The table lists the mean nearest-neighbour distance and density of states near the Fermi level of 8 films with (001) faces that contain indium. All values were calculated with PBEsol in Quantum ESPRESSO 7.5.

```
crystal          crystal structure                     film  mean nearest-neighbour distance (Å)  DOS within 0.2 eV of the Fermi level (states/eV per atom)
Li2TiInO4(001)                   –   8 Å, In at the surface                               1.9767                                                      0.227
InN(001)                 rock salt                    4.6 Å                               2.2886                                                      0.094
InCu2Ag(001)                     –   9 Å, In at the surface                               2.5661                                                      0.339
In2W11(001)                      –   8 Å, In at the surface                               2.5921                                                      0.585
InCu2Ag2Sn(001)                  –  13 Å, In at the surface                               2.6868                                                      0.439
In4Au(001)                    Ccce                   12.8 Å                               2.7912                                                      0.456
Al3In2(001)                      –  10 Å, In at the surface                               2.8153                                                      0.424
In(001)                          –   9 Å, In at the surface                               3.2671                                                      0.580
```

Where the mean nearest-neighbour distance is larger, the density of states near the Fermi level is mostly higher too. Compare Al3In2(001) with In2W11(001). The mean nearest-neighbour distance of Al3In2(001) is larger, at 2.8153 Å versus 2.5921 Å. Its density of states near the Fermi level, at 0.424 states/eV per atom versus 0.585 states/eV per atom, is lower all the same. The density of states near the Fermi level ranges from 0.094 states/eV per atom for InN(001) to 0.585 states/eV per atom for In2W11(001). The mean nearest-neighbour distance hardly separates InCu2Ag(001) (2.5661 Å) from In2W11(001) (2.5921 Å). The density of states near the Fermi level does, with 0.339 states/eV per atom against 0.585 states/eV per atom.